# Calculated effective electron mass, effective hole mass and minimum direct gap for crystals of three elements

The effective electron mass, effective hole mass and minimum direct gap shown for these 15 crystals of three elements come from r2SCAN calculations run in GPAW 26.7.0. All structures come from an earlier relaxation with PBE.

| crystal | electron mass (mₑ) | hole mass (mₑ) | minimum direct gap (eV) |
|---|---|---|---|
| AlGa7As8 (Cm) | 0.044 | 0.11 | 0.76 |
| LiPbI3 (cubic perovskite) | 0.180 | 0.15 | 1.68 |
| CsKAu2 (P4/mmm) | 0.291 | 0.19 | 1.68 |
| Al8Sb3As5 (Cm) | 0.131 | 0.24 | 1.13 |
| ZnCdTe2 (P3m1) | 0.100 | 0.25 | 1.12 |
| Al4AsP3 (P-43m) | 0.302 | 0.33 | 1.64 |
| InB2P3 (R3) | 0.369 | 0.34 | 0.88 |
| SiTeO4 (Cmmm) | 0.958 | 0.52 | 1.17 |
| ZnSiN2 (P3m1) | 0.247 | 0.70 | 1.05 |
| InB3N4 (P-43m) | 0.833 | 0.90 | 3.86 |
| CsInI2 (P-3m1) | 0.421 | 1.30 | 2.88 |
| Si3GeO8 (Cmmm) | 0.425 | 1.32 | 4.34 |
| CsMgCl3 (P6_3/mmc) | 0.386 | 2.33 | 5.90 |
| GeCO4 (C2) | 0.686 | 3.89 | 4.66 |
| Mg2GeO4 (P-3m1) | 0.392 | 4.70 | 4.02 |

Where the effective electron mass is larger, the effective hole mass is usually larger as well. One exception is SiTeO4. It has a larger effective electron mass than CsMgCl3, 0.958 mₑ against 0.386 mₑ, but a smaller effective hole mass, 0.52 mₑ against 2.33 mₑ.

A further exception: InB3N4 has a larger effective electron mass than Mg2GeO4 (0.833 mₑ against 0.392 mₑ), while the effective hole mass of InB3N4 (0.90 mₑ) is smaller than that of Mg2GeO4 (4.70 mₑ). Of the crystals listed, Mg2GeO4 has the largest effective hole mass, at 4.70 mₑ, and AlGa7As8 the smallest, at 0.11 mₑ. Averaged over the 3 crystals that contain germanium, the effective hole mass is 3.30 mₑ, against 0.61 mₑ for the rest. The effective electron mass hardly separates CsMgCl3 from Mg2GeO4 (0.386 mₑ against 0.392 mₑ), while the effective hole mass does (2.33 mₑ against 4.70 mₑ).